The table lists the band gap and mean nearest-neighbour distance of 8 crystals that contain tungsten, as calculated with rev-vdW-DF2 in VASP.

| crystal | structure | band gap (eV) | mean nearest-neighbour distance (Å) |
|---|---|---|---|
| NbCr2WN2 | P4mm | 0.0 | 2.069 |
| WTeS | P-3m1 | 0.3 | 2.532 |
| WMoTe4 | P3m1 | 0.7 | 2.734 |
| WSeS | R3m | 0.9 | 2.460 |
| NbW3Te8 | Pmm2 | 0.0 | 2.743 |
| NiPdW2O8 | Immm | 0.0 | 1.948 |
| WTeSe | P-6m2 | 0.6 | 2.644 |
| TiWTe3S | P3m1 | 0.0 | 2.656 |

In this set of crystals, the mean nearest-neighbour distance does not follow the band gap in any recognizable way.